## Calculated volume per atom and density of crystals that contain palladium

The table below lists the volume per atom and density of 14 crystals that contain palladium, all calculated with LDA in VASP 6.6.1.

| crystal | volume per atom (Å³) | density (g/cm³) |
|---|---|---|
| CoPdO2 (R-3m) | 9.799 | 8.4 |
| CoPd (R-3m) | 12.389 | 11.1 |
| Sr2ZrPdO6 (Fm-3m) | 12.515 | 6.2 |
| NiPd2PtSi4 (Pm) | 13.789 | 8.7 |
| CoPdRu2Si8 (P2/m) | 14.274 | 5.7 |
| NiPdRuSi6 (P3m1) | 14.335 | 5.6 |
| Ni2PdPtGe4 (Pm) | 14.428 | 10.2 |
| PdPtS2 (R3m) | 16.684 | 9.1 |
| LaPd5 (P6/mmm) | 17.486 | 10.6 |
| CaPd (CsCl type) | 19.980 | 6.1 |
| AuPdSb (P4/nmm) | 20.117 | 11.7 |
| In4CuPd (P4/mmm) | 20.280 | 8.6 |
| Rb2PdC2 (P-3m1) | 24.499 | 4.1 |
| Rb2PdTe2 (Immm) | 32.672 | 5.4 |

The largest volume per atom in the table belongs to Rb2PdTe2 (32.672 Å³), the smallest volume per atom to CoPdO2 (9.799 Å³). We see no clear connection between the volume per atom and the density here. Keep in mind that density is just mean atomic mass over volume per atom. Using u and Å³, the conversion factor to g/cm³ is 1.6605. If we split the table, the 3 crystals that contain cobalt average 12.154 Å³ in volume per atom, and the remaining ones 18.799 Å³. Compare CoPdRu2Si8 and Ni2PdPtGe4. Their volumes per atom are close, 14.274 Å³ and 14.428 Å³, while their densities are clearly apart, 5.7 g/cm³ and 10.2 g/cm³.

Keep in mind that LDA tends to underestimate volumes a little, which makes the densities a bit too high. Not every crystal in this list is necessarily one that can be made, since calculations of this kind don't show that, and some exist only on paper.